Calculations with LAK in VASP gave the densities of states near the Fermi level of 17 crystals of space group P-62m, which are listed here. The geometries used here had been relaxed with PBEsol. The mean atomic mass in the table is taken from the chemical formula, not from the calculations.

| crystal | DOS within 0.2 eV of the Fermi level (states/eV per atom) | mean atomic mass (u) |
|---|---|---|
| Sc6NiTe2 | 1.03 | 64.8 |
| YAlNi | 0.74 | 58.2 |
| YAlPd | 0.64 | 74.1 |
| NbMnPb | 0.55 | 118.3 |
| Zr6NiTe2 | 0.49 | 95.7 |
| NbMnGe | 0.49 | 73.5 |
| TiCrP | 0.48 | 43.6 |
| YAlCu | 0.46 | 59.8 |
| Ti3Co3SiGe2 | 0.46 | 54.9 |
| MnFeAs | 0.41 | 61.9 |
| Ni6Si2Ge | 0.34 | 53.4 |
| NiPdSi | 0.23 | 64.4 |
| Pd6Si2Ge | 0.19 | 85.3 |
| PdPtSi | 0.17 | 109.9 |
| Zr3P2S3 | 0.15 | 54.0 |
| CaCdPb | 0.14 | 119.9 |
| TaN | 0.07 | 97.5 |

The density of states near the Fermi level ranges from 0.07 states/eV per atom for TaN to 1.03 states/eV per atom for Sc6NiTe2. In these data, the mean atomic mass gives no clear indication of the density of states near the Fermi level. Crystals that contain yttrium, 3 in number, average a density of states near the Fermi level of 0.61 states/eV per atom. The rest average 0.37 states/eV per atom. Sc6NiTe2 and NiPdSi have nearly the same mean atomic mass (64.8 u and 64.4 u), but their density of states near the Fermi level differs clearly: 1.03 states/eV per atom against 0.23 states/eV per atom.